Elastic constant C33 and volume per atom of crystals that contain magnesium

The table lists 8 crystals that contain magnesium with their elastic constant C33 and volume per atom. All values were calculated with PBEsol in VASP 6.6.1.

```
crystal            C33 (GPa)  volume per atom (Å³)
MgAg2C2O6 (R-3)        93.85                10.904
MgGa2GeN4 (I-4)       253.42                11.523
MgCuP (P4/nmm)        174.23                14.787
Mg2PBr (P-6m2)        121.33                24.247
Mg2SeS (P-4m2)         63.88                24.275
Mg6TeSe3S2 (P3m1)      76.48                25.951
MgZn2Te3 (P3m1)        81.97                29.677
MgHg2Te2S (P3m1)       70.01                30.785
```

The volume per atom ranges from 10.904 Å³ for MgAg2C2O6 to 30.785 Å³ for MgHg2Te2S. The volume per atom and the elastic constant C33 tend to move in opposite ways. A larger volume per atom usually comes with a lower elastic constant C33. Among the departures from this tendency is MgCuP. Its volume per atom of 14.787 Å³ exceeds the 10.904 Å³ of MgAg2C2O6, whereas its elastic constant C33 (174.23 GPa) is higher than the 93.85 GPa found for MgAg2C2O6. Compare MgZn2Te3 with Mg2SeS as well. Their volumes per atom are 29.677 Å³ and 24.275 Å³, so the volume per atom of MgZn2Te3 is larger. Their elastic constants C33 are 81.97 GPa and 63.88 GPa. The elastic constant C33 of MgZn2Te3 is thus higher, which again goes against the trend. Of the crystals here, 3 contain tellurium. For them the mean volume per atom is 28.804 Å³, against 17.147 Å³ for the others. These calculations do not show whether all of these crystals can be made. Some of them exist only on paper.